For 18 crystals of two elements, we calculated the density and volume per atom with PBE, using the unnamed plane-wave code, and the results are collected in the table below. The mean atomic mass in the table is not a calculated result, but follows directly from the chemical formula.

```
crystal              density (g/cm³)  volume per atom (Å³)  mean atomic mass (u)
MoS3 (P-62m)                       3                 29.13                    48
MgBr (R-3m)                        3                 28.84                    52
Si2Se (Pnnm)                       4                 19.42                    45
Y3Ti (I4/mmm)                      5                 27.98                    79
SiAs3 (F-43m)                      5                 22.34                    63
CaHf (P4/mmm)                      7                 27.69                   109
Nb5N (P-6m2)                       7                 18.04                    80
Cd2As (cubic Laves)                7                 22.54                   100
Ag2Sb3 (P-3m1)                     7                 25.80                   116
Nb2W (P4_2/mnm)                    9                 21.97                   123
InPd (CsCl type)                  10                 18.07                   111
Rh2Ru (P6/mmm)                    12                 14.25                   102
Hf4H3 (P-42m)                     12                 14.16                   102
TaAs (WC type)                    12                 17.58                   128
OsCl (CsCl type)                  13                 14.62                   113
ReBi3 (Cu3Au type)                13                 25.81                   203
CuW3 (Cu3Au type)                 17                 15.14                   154
CoOs2 (P6/mmm)                    18                 13.87                   146
```

There is a broad tendency for the volume per atom to be smaller in crystals whose density is higher. An exception is ReBi3: its density is higher than that of Nb5N (13 g/cm³ against 7 g/cm³), yet its volume per atom is larger (25.81 Å³ against 18.04 Å³).

Although ReBi3 has the larger volume per atom, it is the denser of the two, because its atoms are heavier on average, at 203 u against 80 u for Nb5N. CaHf and Si2Se likewise do not follow the pattern: with a density of 7 g/cm³, CaHf lies above Si2Se at 4 g/cm³, but the volume per atom of CaHf, 27.69 Å³, is larger than the 19.42 Å³ found for Si2Se. The higher density of CaHf compared with Si2Se, despite its larger volume per atom, follows from its mean atomic mass of 109 u, which exceeds the 45 u of Si2Se. The values of the volume per atom span from 13.87 Å³, found for CoOs2, to 29.13 Å³, found for MoS3.